# Point defects in crystals that contain lithium: calculated distance to the site's neighbours and change in volume per atom

Below are calculated values of the distance to the site's neighbours and change in volume per atom for 12 point defects in crystals that contain lithium, obtained with PET-OMat-S in UPET.

| crystal | crystal structure | defect | mean distance to neighbours (Å) | change in volume (%) |
|---|---|---|---|---|
| LiGa2AgTe4 | I-4 | K-doped, cell of 32 atoms | 3.19 | 3.6 |
| LiGa2Ir | I4/mmm | 12.5% Pd, +1.5% biaxial strain in the (001) plane | 2.84 | 0.4 |
| Li3LaSeC | P3m1 | As-doped, cell of 24 atoms | 2.61 | 0.1 |
| Li3BrCl2 | P3m1 | 25% Se | 2.61 | −0.7 |
| Li2TaNbS6 | Pmc2_1 | Hf-doped, cell of 40 atoms | 2.54 | 0.2 |
| LiZnP | half-Heusler | Mg-doped, cell of 48 atoms | 2.52 | 0.9 |
| NaLi7O4 | P-43m | Cd-doped, cell of 48 atoms | 2.38 | 1.6 |
| LiP5 | Pna2_1 | Si-doped, cell of 24 atoms | 2.30 | 0.0 |
| Li2NbMn3O8 | C2/m | Mg-doped, cell of 28 atoms | 2.11 | −1.7 |
| CaLi4N2 | I4_1/amd | 6.25% Mg | 1.94 | 2.3 |
| Li2CrF6 | P4_2/mnm | Fe-doped, cell of 36 atoms | 1.94 | 0.6 |
| LiInSi2O6 | C2/c | Ga-doped, cell of 40 atoms | 1.84 | 1.9 |

Of all the crystals listed, K-doped LiGa2AgTe4 has the largest distance to the site's neighbours (3.19 Å) and Ga-doped LiInSi2O6 the smallest (1.84 Å). Within this table, the change in volume per atom and the distance to the site's neighbours show no clear relation to each other. The 3 crystals that contain oxygen have a mean distance to the site's neighbours of 2.11 Å, compared with 2.50 Å for the others.